For 7 crystals of space group R-3m I computed band gaps at the PBE0 level in the unnamed code. The table gives the values. For the structures, I used those obtained earlier by relaxation with PBEsol. The mean atomic mass is given by the formula and was not part of the calculations.

```
crystal   mean atomic mass (u)  band gap (eV)
Pb2SeS                  131.36          1.160
CsCd4P3                  84.43          1.233
RbCd4P3                  78.50          1.212
KCd4P3                   72.71          1.251
NaCd4P3                  70.69          1.288
Sr3Nb2O8                 44.36          6.613
NaAlO2                   20.49          7.511
```

- Of all the crystals, NaAlO2 has the largest band gap, at 7.511 eV, and Pb2SeS has the smallest, at 1.160 eV.
- In most cases a larger band gap goes along with a lower mean atomic mass.
- This does not hold for CsCd4P3 and RbCd4P3. Although CsCd4P3 has the larger band gap (1.233 eV against 1.212 eV), its mean atomic mass of 84.43 u is higher than that of RbCd4P3, 78.50 u.
- Down the group, the band gap does not move steadily in either direction: NaCd4P3 1.288 eV, KCd4P3 1.251 eV, RbCd4P3 1.212 eV, CsCd4P3 1.233 eV.